The table below lists the densities of states near the Fermi level of 6 crystals of space group Amm2 that contain silver, calculated with PBEsol in SIESTA 5.4.2. Before these calculations, the structures had been relaxed with another method, r2SCAN. Keep in mind that the mean atomic mass is given by the formula. It is not an output of the calculations.

| crystal | mean atomic mass (u) | DOS within 0.2 eV of the Fermi level (states/eV per atom) |
|---|---|---|
| Y3Mg3CuAg2 | 68.77 | 0.93 |
| Ag5RhMo2 | 104.27 | 1.01 |
| LiY3Mg3Ag2 | 62.48 | 0.90 |
| ZrNbAg2 | 99.97 | 0.96 |
| Y3Mg3Ag2Au | 83.59 | 0.96 |
| Y3Mg3Ag2Hg | 84.00 | 1.02 |

As a tendency, a crystal with a higher mean atomic mass also has a higher density of states near the Fermi level. Ag5RhMo2 and Y3Mg3Ag2Hg go against this tendency. The mean atomic mass is 104.27 u for Ag5RhMo2 and 84.00 u for Y3Mg3Ag2Hg, so it is higher for Ag5RhMo2, but the density of states near the Fermi level of Ag5RhMo2 is lower: 1.01 states/eV per atom compared with 1.02 states/eV per atom. With 1.02 states/eV per atom, the density of states near the Fermi level of Y3Mg3Ag2Hg is the highest in this table. The density of states near the Fermi level of LiY3Mg3Ag2, 0.90 states/eV per atom, is the lowest.